In a series of SIESTA 5.4.2 calculations with LDA, the Fermi velocities were determined for 9 crystals that contain nitrogen, and the table summarizes the outcome. Before these calculations, the crystal structures had been relaxed with PBE. The mean atomic mass in the table is not a result of the calculations but follows directly from the chemical formula.

| crystal | mean atomic mass (u) | mean Fermi velocity (×10⁵ m/s) |
|---|---|---|
| Ti2NCl (P-6m2) | 36.3 | 2.73 |
| TaVN2 (P-3m1) | 65.0 | 2.87 |
| NbN (wurtzite) | 53.5 | 3.15 |
| WMoN2 (P3m1) | 77.0 | 3.20 |
| TaNbCN (Cm) | 75.0 | 3.36 |
| Cu2NF (P-4m2) | 40.0 | 3.51 |
| VN (rock salt) | 32.5 | 4.38 |
| TaAlN2 (P-3m1) | 59.0 | 5.13 |
| TaN (rock salt) | 97.5 | 10.21 |

No evident connection between the mean atomic mass and the Fermi velocity can be read from the table. The 4 crystals that contain tantalum have a mean Fermi velocity of 5.39 ×10⁵ m/s, while the remaining crystals average 3.39 ×10⁵ m/s.